**Calculated ionisation energy and electron affinity for single layers**

What follows is a table of ionisation energy and electron affinity for 8 single layers, all of it calculated with PBE in GPAW. Before these calculations, I had relaxed the crystal structures with PBEsol.

```
crystal  ionisation energy (eV)  electron affinity (eV)
MgHgBr4                   6.871                     4.6
PtSe2                     5.688                     4.3
MgTiO3                    5.158                     1.6
ZrSnS4                    6.522                     6.2
CrCl3                     6.533                     4.6
MgZnBr4                   7.162                     3.3
HfSnS4                    6.522                     6.2
MgCdBr4                   7.193                     3.5
```

There is no obvious pattern connecting the electron affinity with the ionisation energy in this set. Averaging the electron affinity gives 3.2 eV for the 4 crystals that contain magnesium and 5.3 eV for all the others.